Collected here are 10 crystals that contain mercury together with their formation energy, shear modulus and transverse speed of sound, as calculated in VASP 6.6.1 with r2SCAN. The mean atomic mass needs no calculation of the crystal, since it follows from the formula alone.

| crystal | structure | mean atomic mass (u) | formation energy (eV/atom) | shear modulus (GPa) | transverse speed of sound (km/s) |
|---|---|---|---|---|---|
| HgSe | wurtzite | 139.8 | −0.24 | 13.3 | 1.3 |
| Hg3SeS2 | Imm2 | 124.1 | −0.21 | 13.9 | 1.4 |
| CdHg5Se6 | P31m | 132.4 | −0.32 | 13.4 | 1.3 |
| Cd2HgS3 | P3m1 | 86.9 | −0.59 | 16.3 | 1.7 |
| MgHgSn2As4 | I-4 | 95.3 | −0.23 | 25.2 | 2.1 |
| HgSe | zinc blende | 139.8 | −0.24 | 13.6 | 1.3 |
| Cu2HgSiTe3S | Cm | 96.3 | −0.22 | 24.1 | 2.0 |
| Mg3Hg2Te5 | I-4m2 | 111.2 | −0.70 | 13.8 | 1.6 |
| AlCuHg2Se4 | I-4 | 100.9 | −0.50 | 20.8 | 1.8 |
| MgHgPb2As4 | I-4 | 117.4 | −0.10 | 20.3 | 1.8 |

Among these crystals, HgSe (wurtzite) has the lowest shear modulus, 13.3 GPa, and MgHgSn2As4 the highest, 25.2 GPa. On the whole, the transverse speed of sound is higher where the shear modulus is higher, although the rule is not strict.

Hg3SeS2 and Mg3Hg2Te5 provide a counterexample. The shear modulus of Hg3SeS2 is higher (13.9 GPa against 13.8 GPa), but the transverse speed of sound of Hg3SeS2 is lower (1.4 km/s against 1.6 km/s). Among the crystals, 5 contain selenium. Their shear modulus averages 15.0 GPa, while that of the others averages 19.9 GPa.